# Table of maximum zone-centre phonon frequency without LO shift and mean nearest-neighbour distance for crystals of space group P-62m that contain sulfur

We calculate the maximum zone-centre phonon frequency without LO shift and mean nearest-neighbour distance of 6 crystals of space group P-62m that contain sulfur with PET-MAD-S 1.6, using UPET, and collect the results in the table below.

| crystal | max. phonon at Γ, no LO shift (cm⁻¹) | mean nearest-neighbour distance (Å) |
|---|---|---|
| K5AgS3 | 256.8 | 2.8829 |
| Hf3P2S3 | 403.3 | 2.5612 |
| Na2V3TeS6 | 464.4 | 2.4510 |
| V3Au2TeS6 | 465.2 | 2.3734 |
| K4GeCS6 | 903.1 | 2.3381 |
| V3Cu2TeS6 | 474.5 | 2.3257 |

Sort the table by mean nearest-neighbour distance, and the maximum zone-centre phonon frequency without LO shift mostly decreases along it. K4GeCS6 does not fit this tendency: its mean nearest-neighbour distance is larger than that of V3Cu2TeS6 (2.3381 Å against 2.3257 Å), yet its maximum zone-centre phonon frequency without LO shift is higher, 903.1 cm⁻¹ against 474.5 cm⁻¹. Of all entries, K5AgS3 shows the largest mean nearest-neighbour distance (2.8829 Å) and V3Cu2TeS6 the smallest (2.3257 Å). K4GeCS6 (2.3381 Å) and V3Cu2TeS6 (2.3257 Å) hardly differ in mean nearest-neighbour distance. Their maximum zone-centre phonon frequency without LO shift values, 903.1 cm⁻¹ and 474.5 cm⁻¹, differ clearly.